The table reports volume per atom and formation energy for 8 crystals of three elements. These values were not measured but calculated, with MACE-MPA-0 in MACE.

```
crystal,structure,volume per atom (Å³),formation energy (eV/atom)
Ga6Sb5As,Cm,28.8,-0.179
TaNb7P8,Fmm2,15.5,-0.986
CsCrS2,R-3m,22.9,-0.823
Zn5SeS4,Immm,17.1,-0.482
ZrVSi2,Pmc2_1,15.8,-0.584
ZnGeO3,R3c,9.9,-1.630
ZrNiGe,half-Heusler,17.1,-0.744
HfGeO3,P4mm,14.2,-2.501
```

Values of the formation energy range from −2.501 eV/atom for HfGeO3 to −0.179 eV/atom for Ga6Sb5As. In most cases, the volume per atom is larger where the formation energy is higher.

The tendency does not hold for ZrVSi2 and CsCrS2. With a formation energy of −0.584 eV/atom, ZrVSi2 exceeds CsCrS2 (−0.823 eV/atom), but its volume per atom, 15.8 Å³, is smaller than that of CsCrS2, 22.9 Å³. When the table is divided into the 3 crystals that contain germanium and the others, mean formation energies of −1.625 eV/atom and −0.611 eV/atom are found, respectively.